## Calculated values for crystals that contain arsenic, formation energy and volume per atom

The following table gives calculated formation energy and volume per atom for 14 crystals that contain arsenic. The calculations used PBEsol and were carried out in the unnamed plane-wave code.

| crystal | structure | formation energy (eV/atom) | volume per atom (Å³) |
|---|---|---|---|
| Ba2SnAs2 | Cmc2_1 | −0.92 | 31.8 |
| Ga6Sb3As2P | P3m1 | −0.18 | 25.1 |
| ZnSnAs2 | I-42d | −0.15 | 25.0 |
| YScAsTe | Cm | −1.45 | 24.0 |
| ScAl2Ga3As6 | P3m1 | −0.41 | 23.5 |
| Cd2AsP3 | C2 | −0.09 | 22.3 |
| Cs3As5O9 | P31m | −1.47 | 22.2 |
| AlGa4As3P2 | I-4m2 | −0.37 | 21.6 |
| Ga3AsP2 | Cmc2_1 | −0.36 | 20.9 |
| BaCr2As2 | I4/mmm | −0.45 | 20.6 |
| MgZnAsF | P3m1 | −1.08 | 20.3 |
| CsKAs2F12 | P-1 | −2.47 | 16.1 |
| VCrAs2 | Pmc2_1 | −0.38 | 14.1 |
| Ru3As | Pm-3n | 0.55 | 14.0 |

The volume per atom spans a range from 14.0 Å³ for Ru3As up to 31.8 Å³ for Ba2SnAs2. Knowing the formation energy of a crystal in this set does not tell you much about its volume per atom.